# Calculated electronic permittivity and minimum direct gap for crystals of three elements

We calculated the electronic permittivity and minimum direct gap of 6 crystals of three elements with LDA, using Quantum ESPRESSO 7.5. The table shows the results. The crystal structures had been relaxed with PBE before these calculations.

\begin{tabular}{lrrr}
\hline
crystal & structure & electronic relative permittivity & minimum direct gap (eV) \\
\hline
LaYO3 & P3m1 & 4.6 & 4.3 \\
BaTiO3 & Amm2 & 5.6 & 2.8 \\
Si2GeN4 & R3m & 5.8 & 2.4 \\
BaTiO3 & cubic perovskite & 6.9 & 1.8 \\
Al3As2P & I-4m2 & 9.4 & 1.7 \\
LiNbO2 & P6\_3/mmc & 8.6 & 1.6 \\
\hline
\end{tabular}

The minimum direct gap ranges from 1.6 eV for LiNbO2 to 4.3 eV for LaYO3. Crystals with a larger minimum direct gap mostly have a lower electronic permittivity. Al3As2P goes against this tendency: its minimum direct gap is larger than that of LiNbO2 (1.7 eV against 1.6 eV), yet its electronic permittivity is higher (9.4 against 8.6).